The table lists effective electron mass and band gap for 6 crystals that contain silicon, calculated with PW91 in GPAW. Geometry relaxation was done separately, with r2SCAN. Unlike the other columns, mean atomic mass follows directly from the formula.

```
crystal     structure  mean atomic mass (u)  electron mass (mₑ)  band gap (eV)
SiGeO4             C2                  27.5                0.63           4.22
Si2GeSnO8          P1                  31.3                0.68           3.16
SnSiO4             C2                  35.1                0.63           2.66
HfSiC2           P3m1                  57.6                0.35           1.25
MgZnSi2As4        I-4                  55.7                0.10           1.13
ZnSiN2           P3m1                  30.4                0.24           0.75
```

Where the band gap is larger, the effective electron mass is usually larger too. Compare SiGeO4 with Si2GeSnO8: band gap 4.22 eV and 3.16 eV, effective electron mass 0.63 mₑ and 0.68 mₑ. Here the larger band gap comes with the smaller effective electron mass. Of all entries, Si2GeSnO8 reaches the largest effective electron mass (0.68 mₑ), while MgZnSi2As4 has the smallest (0.10 mₑ). Averaged over the 3 crystals that contain oxygen, the effective electron mass is 0.65 mₑ. The remaining entries average 0.23 mₑ.